For 12 films with (10-11) faces, the surface energy and mean nearest-neighbour distance were calculated with PET-OMAD-S using UPET, and the results are collected in the table below.

| crystal | crystal structure | film | surface energy (J/m²) | mean nearest-neighbour distance (Å) |
|---|---|---|---|---|
| As3P(10-11) | R-3m | 5.4 Å | 0.2 | 2.38 |
| SrMg2As2(10-11) | P-3m1 | 13.5 Å | 0.5 | 2.74 |
| Mg(10-11) | R-3m | 11.0 Å | 0.6 | 3.12 |
| InAuSn(10-11) | R-3m | 8.0 Å | 0.7 | 2.74 |
| LaAu2(10-11) | P6/mmm | 13.5 Å | 0.7 | 2.89 |
| CaZn2As2(10-11) | P-3m1 | 12.9 Å | 0.8 | 2.55 |
| Li3Al2(10-11) | R-3m | 11.1 Å | 0.9 | 2.71 |
| Y2C(10-11) | R-3m | 6.1 Å | 0.9 | 2.34 |
| SrAl2Si2(10-11) | P-3m1 | 13.1 Å | 1.0 | 2.61 |
| In2O3(10-11) | R-3c | 9.2 Å | 1.6 | 2.07 |
| SiC4(10-11) | R-3m | 4.8 Å | 1.8 | 1.52 |
| Fe(10-11) | hcp | 7.5 Å | 3.2 | 2.31 |

The mean nearest-neighbour distance and the surface energy broadly move in opposite directions: crystals with a larger mean nearest-neighbour distance mostly show a lower surface energy. For InAuSn(10-11) and As3P(10-11) the pattern is reversed: InAuSn(10-11) has the larger mean nearest-neighbour distance (2.74 Å vs 2.38 Å) but the higher surface energy (0.7 J/m² vs 0.2 J/m²).

A near-identical mean nearest-neighbour distance, 2.34 Å for Y2C(10-11) and 2.31 Å for Fe(10-11), does not bring a similar surface energy. The values are 0.9 J/m² and 3.2 J/m². The largest mean nearest-neighbour distance in the table belongs to Mg(10-11), at 3.12 Å, and the smallest to SiC4(10-11), at 1.52 Å.